The table lists the maximum gap near the Fermi level and change in volume per atom of 12 point defects in crystals that contain nitrogen, calculated with PBEsol in the unnamed plane-wave code.

```
crystal     crystal structure                      defect  max. gap near the Fermi level (eV)  change in volume (%)
Mg3BN3               P6_3/mmc  Se-doped, cell of 56 atoms                                0.81                  3.78
Ga2In2As3N                 Pm                      25% Sn                                0.42                  3.72
AlGa2N3                  Imm2                      10% Sn                                1.98                  2.96
Ta3NbN4O4                  Cm                       25% C                                1.30                  1.93
Si3N4                  P6_3/m                    4.17% Nb                                2.13                  1.66
GaN                  wurtzite                    6.25% Re                                2.04                  1.24
AlN                  wurtzite                     6.25% C                                3.42                  1.09
InAlN2                     Cm   C-doped, cell of 36 atoms                                0.61                  0.77
Sc4InN5                  C2/m   C-doped, cell of 30 atoms                                0.42                  0.74
ZnSiN2                    R3m   C-doped, cell of 28 atoms                                1.31                  0.06
YSc4InN6                   Cm  Hf-doped, cell of 24 atoms                                0.58                  0.00
Sc4AlN5                  Immm                       20% O                                0.46                 -0.49
```

The table shows no clear relation between maximum gap near the Fermi level and change in volume per atom. Although the maximum gap near the Fermi level of Ta3NbN4O4 with 25% C (1.30 eV) is close to that of C-doped ZnSiN2 (1.31 eV), the change in volume per atom of Ta3NbN4O4 with 25% C is 1.93 %, clearly different from the 0.06 % of C-doped ZnSiN2. No crystal in the table exceeds the change in volume per atom of Se-doped Mg3BN3, which is 3.78 %, and none falls below that of Sc4AlN5 with 20% O, which is -0.49 %.